Calculated change in volume per atom, gap between filled and empty levels, maximum atomic spin moment and distance to the site's neighbours of point defects in crystals that contain boron

Calculations with r2SCAN, run in the unnamed plane-wave code, provide the change in volume per atom, gap between filled and empty levels, maximum atomic spin moment and distance to the site's neighbours of the 12 point defects in crystals that contain boron listed below.

```
crystal   crystal structure                      defect  change in volume (%)  gap between filled and empty levels (eV)  max. spin moment of an atom (μB)  mean distance to neighbours (Å)
BaGeB2O6                R-3  Al-doped, cell of 70 atoms                 -0.27                                       0.1                             0.080                            1.889
Al3BN4               Cmc2_1  Zn-doped, cell of 48 atoms                  0.48                                       0.0                             0.125                            1.968
InBO3                  R-3c   N-doped, cell of 40 atoms                  0.59                                       2.0                             0.452                            1.452
GaBO3                  R-3c  Be-doped, cell of 40 atoms                  0.75                                       0.0                             0.151                            1.517
B                      R-3m                    2.08% Be                  0.90                                       0.2                             0.252                            1.841
SiB3                   Imma  Tl-doped, cell of 64 atoms                  1.78                                       0.3                             0.130                            2.181
ScB3O6                   C2  Pb-doped, cell of 40 atoms                  1.85                                       0.5                             0.152                            2.336
BN                 wurtzite  Fe-doped, cell of 72 atoms                  2.46                                       1.2                             3.483                            1.816
CuBC4N4               P-43m  Cd-doped, cell of 40 atoms                  4.06                                       0.0                             0.026                            2.164
AlBN2                Pmc2_1  Pb-doped, cell of 32 atoms                  4.71                                       0.4                             0.194                            2.177
AgBC4N4               P-43m  Zn-doped, cell of 40 atoms                  4.82                                       0.0                             0.152                            1.987
NaMgBO3                C2/c  Pb-doped, cell of 36 atoms                  6.42                                       1.1                             0.156                            2.636
```

As a rule, those crystals whose gap between filled and empty levels is larger also have a maximum atomic spin moment that is larger. An exception is Pb-doped ScB3O6 compared with B with 2.08% Be. Its gap between filled and empty levels is larger: 0.5 eV versus 0.2 eV. Its maximum atomic spin moment is smaller: 0.152 μB versus 0.252 μB. Similarly, whereas Al-doped BaGeB2O6 has a larger gap between filled and empty levels than Be-doped GaBO3 (0.1 eV and 0.0 eV respectively), the maximum atomic spin moment of Al-doped BaGeB2O6 is smaller than that of Be-doped GaBO3, with values of 0.080 μB and 0.151 μB.